# Values of elastic constant C33, elastic constant C12, elastic constant C13 and minimum optical phonon frequency calculated for crystals that contain magnesium

For 13 crystals that contain magnesium, the elastic constant C33, elastic constant C12, elastic constant C13 and minimum optical phonon frequency were calculated with SevenNet-0. The calculations were performed with SevenNet, and the results are collected in the table.

```
crystal,structure,C33 (GPa),C12 (GPa),C13 (GPa),min. optical phonon at Γ (cm⁻¹)
Mg2TiSiO6,R3,278,138.79,82.96,197
MgCdCu2O4,P3m1,162,119.73,97.15,62
MgTiO3,R3c,235,119.21,88.94,218
MgTiB2O6,R-3,170,91.78,63.67,219
MgCd2CoO4,P3m1,146,77.96,80.12,39
Ba3CaMg2B3O9F3,R3,127,68.77,47.31,45
LiMg5O3F5,R3m,138,55.63,40.75,146
MgZn5Se3S3,P3m1,104,46.38,37.60,33
Mg2Hg3SeS4,R3m,75,42.79,31.88,20
MgCd5Se3S3,P3m1,77,39.74,34.13,23
MgSe,wurtzite,75,37.26,30.66,65
MgInBi,P4/nmm,26,21.42,18.03,11
Mg3Te2Se,I-4m2,52,21.28,32.00,51
```

The minimum optical phonon frequency ranges from 11 cm⁻¹ for MgInBi to 219 cm⁻¹ for MgTiB2O6. The elastic constants C33 and minimum optical phonon frequencies in the table are broadly correlated: crystals with a higher elastic constant C33 mostly show a higher minimum optical phonon frequency. Counter to this tendency, the minimum optical phonon frequency of MgCd2CoO4 (39 cm⁻¹) is lower than that of MgSe (65 cm⁻¹), even though the elastic constant C33 of MgCd2CoO4 is higher (146 GPa vs 75 GPa). Another deviation is observed for MgZn5Se3S3 and Mg3Te2Se. The higher elastic constant C33 is obtained for MgZn5Se3S3 (104 GPa, against 52 GPa for Mg3Te2Se), but the minimum optical phonon frequency of MgZn5Se3S3, 33 cm⁻¹, is lower than the value of 51 cm⁻¹ obtained for Mg3Te2Se. The 3 crystals that contain titanium have a mean minimum optical phonon frequency of 211 cm⁻¹, whereas the mean for the remaining crystals is 50 cm⁻¹.